### Computed minimum direct gaps for a set of crystals that contain barium

This table gives calculated minimum direct gaps for 10 crystals that contain barium. The method is HSE06, and the program is the unnamed code. Before these calculations, all structures were relaxed with a different method, PBEsol. No calculation enters the mean atomic mass, which is fixed by the formula of each crystal.

| crystal | structure | minimum direct gap (eV) | mean atomic mass (u) |
|---|---|---|---|
| Ba3SrZr2Pb2O12 | I4mm | 1.70 | 64.4 |
| Ba2VAlO6 | Pmm2 | 2.31 | 44.9 |
| BaMg2Hg3O6 | C2/m | 3.36 | 73.6 |
| BaScIO2 | Cmcm | 4.16 | 68.2 |
| BaHf2PbO6 | P4/mmm | 4.88 | 79.8 |
| BaSrZrSnO6 | P4_2/m | 5.84 | 53.1 |
| Ba2TaBiO6 | C2/m | 3.53 | 76.1 |
| Ba2ZrTiO6 | P4/mmm | 3.49 | 51.0 |
| BaSnO3 | cubic perovskite | 3.04 | 60.8 |
| Ba2ZrTiO6 | Pmm2 | 4.31 | 51.0 |

Of all entries, BaSrZrSnO6 shows the largest minimum direct gap and Ba3SrZr2Pb2O12 the smallest minimum direct gap. No clear connection between the mean atomic mass and the minimum direct gap appears among these crystals.